Below are 10 point defects in crystals that contain niobium with their distance to the site's neighbours and change in volume per atom. The values come from calculations with PET-OMAD-S, run in UPET 0.3.1.

\begin{tabular}{lrrrr}
\hline
crystal & crystal structure & defect & mean distance to neighbours (Å) & change in volume (\%) \\
\hline
Nb3C2I & P-3m1 & 8.33\% W & 2.10 & -0.604 \\
NbN & WC type & 5.56\% Mo & 2.19 & -0.451 \\
TiTa2NbC4 & P2/m & 12.5\% Hf & 2.23 & 0.688 \\
TaNb2N3 & P-6m2 & 3.7\% O & 2.24 & 0.065 \\
NbReSi & P-62m & 11.1\% Ge & 2.53 & 1.050 \\
NbCo3 & Cu3Au type & Ta-doped, cell of 32 atoms & 2.54 & -0.003 \\
ScNbSi & Fmmm & 12.5\% Al & 2.72 & 1.031 \\
Nb & bcc & 3.12\% Mn & 2.73 & -1.310 \\
Nb3Ga & Pm-3n & 25\% Al & 2.86 & 0.333 \\
Nb2AlC & R-3m & 14.3\% Ga & 3.00 & -0.202 \\
\hline
\end{tabular}

- The change in volume per atom ranges from −1.310 % for Nb with 3.12% Mn to 1.050 % for NbReSi with 11.1% Ge.
- No clear tendency connects the distance to the site's neighbours with the change in volume per atom in these crystals.
- For NbReSi with 11.1% Ge, the distance to the site's neighbours is 2.53 Å and the change in volume per atom is 1.050 %. For Ta-doped NbCo3, they are 2.54 Å and −0.003 %. So the distance to the site's neighbours matches closely, but the change in volume per atom clearly differs.